**Computed density of states near the Fermi level and maximum atomic spin moment across films that contain cobalt**

For 7 films that contain cobalt, I calculated density of states near the Fermi level and maximum atomic spin moment with WC in GPAW 26.7.0, and the table collects them. Structures came from an earlier relaxation with PBE.

```
crystal        crystal structure                     film  DOS within 0.2 eV of the Fermi level (states/eV per atom)  max. spin moment of an atom (μB)
CaCo2As2(100)             I4/mmm                    8.0 Å                                                      0.678                              0.00
CoPt(101)                 P4/mmm                   13.1 Å                                                      1.216                              1.95
Co5Pd2(0001)                   –  14 Å, Pd at the surface                                                      0.965                              1.76
Al2CoRh(110)              P4/mmm                    6.2 Å                                                      0.588                              0.36
Co5Rh2(0001)                   –  14 Å, Rh at the surface                                                      1.126                              1.79
Fe3Co2(001)                    –   7 Å, Co at the surface                                                      1.032                              2.42
Co5Ir2(0001)                   –  14 Å, Ir at the surface                                                      1.059                              1.71
```

Mostly, the crystals with a higher density of states near the Fermi level also show a larger maximum atomic spin moment. Against the tendency, Co5Rh2(0001) and Fe3Co2(001) stand the other way round in maximum atomic spin moment: Co5Rh2(0001) has the higher density of states near the Fermi level (1.126 states/eV per atom vs. 1.032 states/eV per atom), but a maximum atomic spin moment of 1.79 μB, which is smaller than 2.42 μB. Of all entries, Fe3Co2(001) shows the largest maximum atomic spin moment, 2.42 μB, and CaCo2As2(100) the smallest, 0.00 μB.